**Electron affinity, band gap and surface energy of films with (11-20) faces that contain sulfur**

This table gives calculated electron affinity, band gap and surface energy for 9 films with (11-20) faces that contain sulfur. The method is r2SCAN, and the calculations were done in VASP.

```
crystal           crystal structure    film  electron affinity (eV)  band gap (eV)  surface energy (J/m²)
La2SO2(11-20)                 P-3m1   6.0 Å                   1.465           2.67                   1.03
Mg3Se2S(11-20)                 P3m1   6.2 Å                   2.865           3.28                   0.60
ScTlS2(11-20)              P6_3/mmc   7.5 Å                   2.881           2.09                   0.59
NaBiS2(11-20)                  R-3m  12.2 Å                   2.930           2.03                   0.46
YTlS2(11-20)                   R-3m   5.9 Å                   3.119           1.28                   0.83
In4CdSb4S(11-20)                R3m   4.5 Å                   3.639           1.47                   0.33
CdPb4Te4S(11-20)                R3m   8.8 Å                   3.654           1.31                   0.21
Ga4CdAs4S(11-20)                R3m   6.0 Å                   4.566           0.83                   0.69
Hg2SeS(11-20)                  P3m1  10.6 Å                   4.909           0.81                   0.18
```

As a rule here, the electron affinity is smaller in crystals whose band gap is larger. Not every crystal fits. Mg3Se2S(11-20) has the larger band gap (3.28 eV, against 2.67 eV for La2SO2(11-20)) but the larger electron affinity (2.865 eV, against 1.465 eV).